Volume per atom, density of states near the Fermi level and Fermi velocity for a set of crystals of two elements

This entry covers 8 crystals of two elements. Their volume per atom, density of states near the Fermi level and Fermi velocity were calculated with vdW-DF-cx, using VASP 6.6.1.

```
crystal,structure,volume per atom (Å³),DOS within 0.2 eV of the Fermi level (states/eV per atom),mean Fermi velocity (×10⁵ m/s)
NiTe,NiAs type,18.0,0.60,4.91
NbRu,CsCl type,15.6,1.55,3.16
Ti3Cu,Cu3Au type,15.1,1.67,1.67
Pt3Rh,Cu3Au type,14.8,1.79,3.50
VPt2,Immm,14.3,0.69,4.63
NbO2,R3m,12.7,0.81,2.15
Cu3Ge,I4/mmm,12.4,0.27,8.39
VB2,P6/mmm,7.8,0.40,4.86
```

The Fermi velocity is highest for Cu3Ge, with 8.39 ×10⁵ m/s. It is lowest for Ti3Cu, with 1.67 ×10⁵ m/s. Where the Fermi velocity is higher, the density of states near the Fermi level is mostly lower. Pt3Rh and NbO2 do not fit the tendency. The Fermi velocity is 3.50 ×10⁵ m/s for Pt3Rh and 2.15 ×10⁵ m/s for NbO2. The density of states near the Fermi level is 1.79 states/eV per atom for Pt3Rh and 0.81 states/eV per atom for NbO2, so the density of states near the Fermi level of Pt3Rh is higher.